Calculations with r2SCAN+rVV10 in the unnamed code provided the maximum shift of a host atom and defect formation energy of 8 point defects in crystals that contain bismuth, which are listed in the table below.

| crystal | crystal structure | defect | max. shift of a host atom (Å) | defect formation energy (eV) |
|---|---|---|---|---|
| GeBiSb3Se7 | P3m1 | Se vacancy (site 5 of 7), cell of 35 atoms | 0.40 | 1.5 |
| LiBiO3 | R-3 | Bi vacancy, cell of 39 atoms | 0.30 | 10.0 |
| GeBi3SbSe7 | P3m1 | Ge-on-Se antisite (site 7 of 7), cell of 36 atoms | 0.15 | 2.4 |
| GeBi4Te7 | P-3m1 | Te vacancy (site 1 of 4), cell of 35 atoms | 0.19 | 1.8 |
| GaGe3BiTe6 | R3m | Te vacancy (site 2 of 6), cell of 32 atoms | 0.33 | 1.2 |
| BiSb3Te5Se | R3m | Sb vacancy (site 3 of 3), cell of 29 atoms | 0.17 | 2.0 |
| Pb2Bi2Te5 | P-3m1 | Pb interstitial, cell of 37 atoms | 0.51 | 0.2 |
| GeBi2Te4 | R3m | Te vacancy (next to 3 Bi and 3 Ge), cell of 27 atoms | 0.19 | 1.9 |

The highest defect formation energy in the table belongs to the Bi vacancy in LiBiO3 (10.0 eV), the lowest to the Pb interstitial in Pb2Bi2Te5 (0.2 eV). The table shows a tendency for the defect formation energy to be lower in crystals whose maximum shift of a host atom is larger. One counterexample is the Bi vacancy in LiBiO3, whose maximum shift of a host atom of 0.30 Å is larger than that of the Sb vacancy in BiSb3Te5Se (0.17 Å). Its defect formation energy of 10.0 eV is nevertheless higher than the 2.0 eV found for the Sb vacancy in BiSb3Te5Se. The 5 crystals that contain tellurium have a mean defect formation energy of 1.4 eV, while the others average 4.6 eV. Only neutral defects are considered, and their energies assume atoms exchanged with the pure elements.